## Gap between filled and empty levels and maximum atomic spin moment for a set of antimony-doped crystals

The gap between filled and empty levels and maximum atomic spin moment given here for 10 antimony-doped crystals were calculated, with r2SCAN as the method and VASP as the code.

```json
[
  {"crystal": "MgSiO3", "crystal structure": "C2/c", "defect": "Sb-doped, cell of 60 atoms", "gap between filled and empty levels (eV)": 1.08, "max. spin moment of an atom (μB)": 0.232},
  {"crystal": "MnBi2Se4", "crystal structure": "C2/m", "defect": "Sb-doped, cell of 28 atoms", "gap between filled and empty levels (eV)": 0.96, "max. spin moment of an atom (μB)": 4.419},
  {"crystal": "BeAg2SiS4", "crystal structure": "I-4", "defect": "Sb-doped, cell of 40 atoms", "gap between filled and empty levels (eV)": 0.28, "max. spin moment of an atom (μB)": 0.134},
  {"crystal": "Cs2ZrI6", "crystal structure": "Fm-3m", "defect": "Sb-doped, cell of 36 atoms", "gap between filled and empty levels (eV)": 0.18, "max. spin moment of an atom (μB)": 0.125},
  {"crystal": "MnS", "crystal structure": "R-3m", "defect": "Sb-doped, cell of 28 atoms", "gap between filled and empty levels (eV)": 0.14, "max. spin moment of an atom (μB)": 4.355},
  {"crystal": "La3SO3", "crystal structure": "R-3", "defect": "Sb-doped, cell of 28 atoms", "gap between filled and empty levels (eV)": 0.11, "max. spin moment of an atom (μB)": 0.035},
  {"crystal": "Cd3TeSe2", "crystal structure": "Cmc2_1", "defect": "Sb-doped, cell of 36 atoms", "gap between filled and empty levels (eV)": 0.00, "max. spin moment of an atom (μB)": 0.205},
  {"crystal": "HfTiPb2O6", "crystal structure": "I4mm", "defect": "Sb-doped, cell of 40 atoms", "gap between filled and empty levels (eV)": 0.00, "max. spin moment of an atom (μB)": 0.540},
  {"crystal": "Cr2CoO4", "crystal structure": "spinel", "defect": "Sb-doped, cell of 28 atoms", "gap between filled and empty levels (eV)": 0.00, "max. spin moment of an atom (μB)": 2.951},
  {"crystal": "MgSe", "crystal structure": "zinc blende", "defect": "Sb-doped, cell of 54 atoms", "gap between filled and empty levels (eV)": 0.00, "max. spin moment of an atom (μB)": 0.279}
]
```

For these crystals, knowing the maximum atomic spin moment tells you little about the gap between filled and empty levels. Although the maximum atomic spin moment of Sb-doped MnBi2Se4 (4.419 μB) is close to that of Sb-doped MnS (4.355 μB), their gap between filled and empty levels differs clearly, 0.96 eV for Sb-doped MnBi2Se4 and 0.14 eV for Sb-doped MnS.